### Computed Fermi velocity, formation energy and mean nearest-neighbour distance for crystals of space group R-3m

Listed below are 6 crystals of space group R-3m together with their Fermi velocity, formation energy and mean nearest-neighbour distance, as calculated with rev-vdW-DF2 using Quantum ESPRESSO 7.5.

<table>
<tr><th>crystal</th><th>mean Fermi velocity (×10⁵ m/s)</th><th>formation energy (eV/atom)</th><th>mean nearest-neighbour distance (Å)</th></tr>
<tr><td>GePb</td><td>9.66</td><td>0.171</td><td>2.726</td></tr>
<tr><td>TaGe</td><td>4.96</td><td>0.444</td><td>2.707</td></tr>
<tr><td>PdBr2</td><td>2.29</td><td>−0.365</td><td>2.652</td></tr>
<tr><td>NbS2</td><td>4.34</td><td>−1.173</td><td>2.480</td></tr>
<tr><td>TaS2</td><td>5.19</td><td>−1.179</td><td>2.474</td></tr>
<tr><td>WS2</td><td>4.53</td><td>−0.690</td><td>2.432</td></tr>
</table>

With 0.444 eV/atom, the formation energy of TaGe is the highest in the table. That of TaS2, −1.179 eV/atom, is the lowest. The formation energy and the mean nearest-neighbour distance tend to rise together: where the formation energy is higher, the mean nearest-neighbour distance is mostly larger too. TaGe and GePb run against this tendency. TaGe has the higher formation energy of the two (0.444 eV/atom and 0.171 eV/atom), while its mean nearest-neighbour distance is smaller (2.707 Å and 2.726 Å). The 3 crystals that contain sulfur have a mean formation energy of −1.014 eV/atom, while the others average 0.083 eV/atom.